For 9 crystals of space group P1, the formation energy and Debye temperature were calculated with SevenNet-l3i5, using SevenNet, and are listed below. The mean atomic mass requires no calculation. It is fixed by the formula.

<table>
<tr><th>crystal</th><th>mean atomic mass (u)</th><th>formation energy (eV/atom)</th><th>elastic Debye temperature (K)</th></tr>
<tr><td>Mg4SiGe2SnO12</td><td>29</td><td>-2.08</td><td>501.0</td></tr>
<tr><td>Ga2CuAgTe2SeS</td><td>85</td><td>-0.37</td><td>200.1</td></tr>
<tr><td>ZrTiSi2N4O2</td><td>28</td><td>-1.76</td><td>479.2</td></tr>
<tr><td>MgZnCdO3</td><td>42</td><td>-1.68</td><td>356.3</td></tr>
<tr><td>Cd4Si3GeAs4P4</td><td>64</td><td>-0.16</td><td>261.2</td></tr>
<tr><td>Ca4Zr4S11O</td><td>45</td><td>-1.83</td><td>356.8</td></tr>
<tr><td>GaInP2N4O2</td><td>33</td><td>-0.68</td><td>487.6</td></tr>
<tr><td>La9Pd5Pt</td><td>132</td><td>-0.73</td><td>83.5</td></tr>
<tr><td>ZrHf3O8</td><td>63</td><td>-3.50</td><td>465.4</td></tr>
</table>

The mean atomic mass and the Debye temperature tend to move in opposite directions: where the mean atomic mass is higher, the Debye temperature is mostly lower. ZrHf3O8 and MgZnCdO3 depart from this tendency. The mean atomic mass of ZrHf3O8 is higher (63 u against 42 u), but its Debye temperature is higher (465.4 K against 356.3 K).

The mean atomic mass of Cd4Si3GeAs4P4, 64 u, is close to that of ZrHf3O8, 63 u. Their Debye temperatures differ clearly: 261.2 K against 465.4 K. The 6 crystals that contain oxygen have a mean Debye temperature of 441.1 K, the others a mean of 181.6 K. Of all entries, Mg4SiGe2SnO12 has the highest Debye temperature (501.0 K) and La9Pd5Pt the lowest Debye temperature (83.5 K).